### Table of computed densities of states near the Fermi level for crystals that contain zirconium

Calculations with optB88-vdW in CP2K provided the densities of states near the Fermi level of the 10 crystals that contain zirconium collected in the following table. The atomic positions and cell shapes were taken from earlier relaxations carried out with r2SCAN. Unlike the other quantities, the mean atomic mass is determined by the formula alone and was not calculated.

```
crystal              DOS within 0.2 eV of the Fermi level (states/eV per atom)  mean atomic mass (u)
ZrZn2 (cubic Laves)                                                       1.27                  74.0
ZrTiN2 (P4/mmm)                                                           0.43                  41.8
ZrNb3N4 (Pmm2)                                                            0.37                  53.2
Zr3HfN4 (Cmmm)                                                            0.34                  63.5
Zr2NbCN2 (Imm2)                                                           0.33                  52.6
Zr2HfN3 (Immm)                                                            0.32                  67.2
Zr2Ta3C5 (I4/mmm)                                                         0.30                  78.5
ZrTa2C3 (I4/mmm)                                                          0.30                  81.5
Zr3C2 (P6_3/mmc)                                                          0.25                  59.5
ZrB2 (P6/mmm)                                                             0.11                  37.6
```

In the present set, the density of states near the Fermi level offers no clear indication of the mean atomic mass. Among the crystals in the table, ZrZn2 has the highest density of states near the Fermi level, at 1.27 states/eV per atom, and ZrB2 has the lowest density of states near the Fermi level, at 0.11 states/eV per atom.